## Table of longitudinal speeds of sound for crystals of space group Pm-3m

The table lists longitudinal speeds of sound for 10 crystals of space group Pm-3m, calculated with optB88-vdW in SIESTA. Unlike the other columns, the mean atomic mass follows from the formula alone.

```
crystal  longitudinal speed of sound (km/s)  mean atomic mass (u)
Pb4Se3S                                 3.4                 137.2
Te                                      3.4                 127.6
Sn4Se3S                                 4.1                  93.0
Sr3SnO                                  4.6                  79.5
Zn4Se3S                                 4.7                  66.3
ZnCd3O4                                 5.5                  58.3
Ca3SnO                                  5.7                  51.0
Zn3CdO4                                 6.1                  46.6
Mg4Se3S                                 5.8                  45.8
Mg3ZnO4                                 8.3                  25.3
```

Crystals whose longitudinal speed of sound is higher tend to have a lower mean atomic mass. Compared with Mg4Se3S, Zn3CdO4 has a higher longitudinal speed of sound (6.1 km/s, 5.8 km/s) and still a higher mean atomic mass (46.6 u, 45.8 u).